### Degree of spin polarisation near the Fermi level and density of states near the Fermi level across crystals of three elements

Using VASP 6.6.1 with r2SCAN+rVV10, we calculated the degree of spin polarisation near the Fermi level and density of states near the Fermi level of 15 crystals of three elements. The table summarises these values.

| crystal | structure | degree of spin polarisation (%) | DOS within 0.2 eV of the Fermi level (states/eV per atom) |
|---|---|---|---|
| TiV2S6 | P-31m | 87.14 | 0.352 |
| VPt2Se6 | C2/m | 45.86 | 0.365 |
| ReMoSe4 | P-6m2 | 80.56 | 0.376 |
| VPt2S6 | C2/m | 63.61 | 0.399 |
| BiFeO3 | cubic perovskite | 44.36 | 0.401 |
| ZrCrSe4 | P2/m | 49.44 | 0.416 |
| VPtS4 | P2/m | 67.40 | 0.421 |
| VPtSe4 | P-3m1 | 72.06 | 0.429 |
| MnFePt2 | I-4m2 | 39.25 | 0.462 |
| CrCo2Ge | Heusler | 95.30 | 0.476 |
| ReSnSe4 | P2/m | 5.69 | 0.485 |
| RuBiO3 | cubic perovskite | 71.84 | 0.581 |
| VTeF2 | P4/mmm | 54.33 | 0.604 |
| Ga2Fe2Te5 | P-3m1 | 62.65 | 0.684 |
| FePd2Pt | Pmmm | 49.16 | 0.744 |

The highest degree of spin polarisation near the Fermi level in the table belongs to CrCo2Ge (95.30 %). The lowest degree of spin polarisation near the Fermi level belongs to ReSnSe4 (5.69 %). In this table, the density of states near the Fermi level and the degree of spin polarisation near the Fermi level show no clear relation to each other.